The table below gives density of states near the Fermi level, formation energy, volume per atom and density for 11 crystals of space group Pm, all calculated with PBE using VASP.

| crystal | DOS within 0.2 eV of the Fermi level (states/eV per atom) | formation energy (eV/atom) | volume per atom (Å³) | density (g/cm³) |
|---|---|---|---|---|
| Ti3TaSi3Ge | 0.557 | -0.6197 | 15.342 | 6.51 |
| V2NiPtSi4 | 0.389 | -0.4007 | 13.948 | 6.96 |
| Zr2Ti2Si3Ge | 0.363 | -0.7773 | 16.747 | 5.39 |
| Al2Cu3Ag3 | 0.320 | -0.0720 | 14.886 | 7.92 |
| CoNi3Si4 | 0.294 | -0.5209 | 12.098 | 5.96 |
| Pd2Pt2SiGe3 | 0.283 | -0.5054 | 16.388 | 10.75 |
| Pt3IrSi2Ge2 | 0.282 | -0.5651 | 15.854 | 12.82 |
| Ni3IrSi4 | 0.275 | -0.5540 | 12.891 | 7.74 |
| Nb3VB4 | 0.251 | -0.7756 | 10.938 | 7.08 |
| PdPtGe | 0.239 | -0.4413 | 15.603 | 13.27 |
| Si4Ge3C | 0.130 | 0.2896 | 18.813 | 3.78 |

In this set, density and density of states near the Fermi level do not seem to be related in any clear way.

I can't tell from these calculations whether all of the crystals can be made. Some of them have so far only been described on paper.